**Crystals that contain silver, elastic constant C33, longitudinal speed of sound, mean nearest-neighbour distance and minimum optical phonon frequency**

The table lists elastic constant C33, longitudinal speed of sound, mean nearest-neighbour distance and minimum optical phonon frequency for 12 crystals that contain silver, all calculated with PBE in VASP.

```
crystal	C33 (GPa)	longitudinal speed of sound (km/s)	mean nearest-neighbour distance (Å)	min. optical phonon at Γ (cm⁻¹)
Al2CuAgS4 (I-4)	95.7	5.4	2.319	51.86
Al2CuAg (R3m)	181.9	5.0	2.661	75.12
KTaAg2S4 (I-42m)	28.0	3.1	2.479	27.54
Al3NiAg2 (P4/mmm)	108.9	4.7	2.662	58.11
NaAgO (P4/mmm)	272.4	4.2	2.187	57.44
Hf2CdAg (P4mm)	118.8	3.7	2.989	81.93
BaAg2Se2 (I4/mmm)	77.9	3.3	2.925	46.14
CuAgBr2 (R3m)	56.2	2.9	2.533	21.73
Cu3Ag3N2 (P-4m2)	159.1	4.3	2.008	13.09
TaAgS3 (R3c)	86.9	3.9	2.364	42.25
AlAgTe2 (P-3m1)	82.9	3.3	2.896	43.63
Li3AgO3 (P4_2/mnm)	111.4	5.6	1.950	88.81
```

Range of longitudinal speed of sound: from 2.9 km/s for CuAgBr2 up to 5.6 km/s for Li3AgO3. In crystals whose longitudinal speed of sound is higher, the elastic constant C33 is mostly higher. Al2CuAgS4 goes against this: its longitudinal speed of sound is higher than that of NaAgO (5.4 km/s against 4.2 km/s), yet its elastic constant C33 of 95.7 GPa is lower than the 272.4 GPa of NaAgO. The same happens with Al3NiAg2 against Hf2CdAg. Al3NiAg2 shows the higher longitudinal speed of sound, 4.7 km/s to 3.7 km/s, while its elastic constant C33 of 108.9 GPa is lower than the 118.8 GPa of Hf2CdAg.